We calculated the formation energy and lattice parameter a for 6 crystals of space group P-3m1 that contain hydrogen using r2SCAN in VASP, and the results are gathered in the table.

```
crystal       formation energy (eV/atom)  a (Å)
Ga2PbH2                           0.1991   4.38
NaLiMg2Pd2H6                     -0.2126   5.01
CaGa2H2                          -0.4422   4.27
Ba2NaLiPd2H6                     -0.5096   5.96
SrGa2H2                          -0.5153   4.38
BaGa2H2                          -0.5546   4.51
```

The lattice parameter a does not appear to depend in any clear way on the formation energy for these crystals. In CaGa2H2 4.27 Å, SrGa2H2 4.38 Å, BaGa2H2 4.51 Å, a single element moves down its group from one entry to the next, and each step brings a rise in the lattice parameter a. A similar formation energy does not guarantee a similar lattice parameter a. Compare Ba2NaLiPd2H6 (-0.5096 eV/atom, 5.96 Å) with SrGa2H2 (-0.5153 eV/atom, 4.38 Å). At 5.96 Å, Ba2NaLiPd2H6 tops the table in lattice parameter a, while CaGa2H2 sits at the bottom with 4.27 Å.